Below are 11 crystals of space group R32 with their band gap, lattice parameter a and density, all computed at the TPSS level using VASP.

```
crystal     band gap (eV)  a (Å)  density (g/cm³)
ScGaO3                3.9   5.19             4.96
ScInO3                2.9   5.46             5.52
ZrAl2PbO6             2.1   5.31             7.10
ZrIn2PbO6             1.9   5.82             7.56
Mg6AsP2Br3            0.9   8.06             2.85
Mg6As2PBr3            0.8   8.11             3.03
Sc5AlN6               0.7   6.33             3.58
SrHf3O6               0.1   5.92             9.19
SrTi3O6               0.0   5.42             4.75
Ni3S2                 0.0   5.71             6.02
V3S2                  0.0   5.13             5.06
```

For the 3 crystals that contain scandium, the mean band gap is 2.5 eV, compared with 0.7 eV for all other entries. For these crystals, knowing the band gap says little about the lattice parameter a.